This table gives minimum optical phonon frequency, shear modulus and maximum zone-centre phonon frequency without LO shift for 11 crystals of space group C2. They were computed in MACE at the MACE-MPA-0 level.

| crystal | min. optical phonon at Γ (cm⁻¹) | shear modulus (GPa) | max. phonon at Γ, no LO shift (cm⁻¹) |
|---|---|---|---|
| GaIn10Sn | 21.1 | 2 | 108.41 |
| CoNi3Pd2 | 65.1 | 66 | 250.19 |
| Al2In4Sb3As3 | 46.5 | 21 | 314.70 |
| Ga6AsP5 | 90.9 | 42 | 358.11 |
| Na4IrRuO6 | 101.6 | 45 | 473.78 |
| Tl3Cu5O4 | 21.5 | 4 | 630.64 |
| WSnO5 | 88.6 | 65 | 891.62 |
| Li6HS2I | 28.9 | 13 | 937.57 |
| ZrSi2GeO8 | 56.4 | 17 | 1003.68 |
| Si3Ge2O10 | 34.2 | 10 | 1133.05 |
| LuB3O6 | 119.3 | 24 | 1429.84 |

Here the minimum optical phonon frequency shows no consistent relation to the maximum zone-centre phonon frequency without LO shift. Of the crystals, 6 contain oxygen. Their mean maximum zone-centre phonon frequency without LO shift is 927.10 cm⁻¹, compared with 393.80 cm⁻¹ for the remainder.